The table below lists the elastic constant C44, Poisson's ratio and band gap of 9 crystals of space group Fm-3m that contain bromine, all calculated with PBE in VASP.

| crystal | C44 (GPa) | Poisson's ratio | band gap (eV) |
|---|---|---|---|
| Cs2SnBr6 | 5 | 0.2778 | 1.455 |
| Rb2TeBr6 | 5 | 0.2845 | 2.049 |
| Rb2SeBr6 | 6 | 0.2767 | 1.766 |
| Rb2WBr6 | 6 | 0.2955 | 0.000 |
| Rb2SnBr6 | 6 | 0.2861 | 1.309 |
| Rb2PtBr6 | 6 | 0.2767 | 1.259 |
| Cs2AgSbBr6 | 7 | 0.3395 | 0.879 |
| Cs2InAgBr6 | 9 | 0.4159 | 0.213 |
| Cs2AlAgBr6 | 10 | 0.3818 | 1.190 |

The band gap is largest for Rb2TeBr6 (2.049 eV) and smallest for Rb2WBr6 (0.000 eV). There is a general tendency for the Poisson's ratio to be lower where the band gap is larger. A counterexample is provided by Rb2TeBr6 and Rb2PtBr6. With a band gap of 2.049 eV, Rb2TeBr6 lies above Rb2PtBr6 at 1.259 eV, but its Poisson's ratio, at 0.2845, is higher than the 0.2767 found for Rb2PtBr6.